The table lists the elastic constant C11, elastic constant C44, Poisson's ratio and shear modulus of 16 crystals that contain caesium, calculated with PBE in the unnamed code.

```
crystal      structure  C11 (GPa)  C44 (GPa)  Poisson's ratio  shear modulus (GPa)
Cs2TlMoF6        Fm-3m      59.07          6            0.353                   10
CsGaF4           I-4m2      21.14          3            0.344                    4
CsLiCrO4         F-43m      42.42         19            0.338                   12
CsLiMoO4         F-43m      40.08         18            0.335                   12
CsLiWO4          F-43m      40.80         19            0.330                   12
CsF          rock salt      37.39          8            0.301                   10
Cs2NaMoF6        Fm-3m      51.60         19            0.288                   17
CsRbBr2         P4/mmm      29.34          4            0.287                    6
Cs2TiCl6         Fm-3m      13.19          5            0.287                    4
Cs4TiGeCl12       R-3m      14.88          4            0.285                    4
Cs2HfCl6         Fm-3m      12.85          5            0.283                    4
Cs2SnCl6         Fm-3m      12.77          5            0.280                    4
Cs4RbCa2As3     I4/mmm      31.67          8            0.255                   10
Cs5Ca2As3       I4/mmm      31.58          8            0.255                   10
CsInWMoO8         P3m1      68.00         11            0.244                   14
CsTe2O6           R-3m     194.75         62            0.230                   66
```

Ordered by shear modulus, the crystals fall roughly into the same order of elastic constant C11. The trend does not hold for CsLiMoO4 relative to Cs2TlMoF6. The shear modulus is higher for CsLiMoO4 (12 GPa) than for Cs2TlMoF6 (10 GPa), while the elastic constant C11 is lower for CsLiMoO4 (40.08 GPa) than for Cs2TlMoF6 (59.07 GPa).

A mean elastic constant C11 of 77.21 GPa is found for the 5 crystals that contain oxygen, compared with 28.68 GPa for all others. CsTe2O6 has the highest elastic constant C11 in the table, at 194.75 GPa, and Cs2SnCl6 the lowest, at 12.77 GPa. Replacing one element by its heavier group neighbours does not shift the elastic constant C11 steadily either way: CsLiCrO4 42.42 GPa, CsLiMoO4 40.08 GPa, CsLiWO4 40.80 GPa.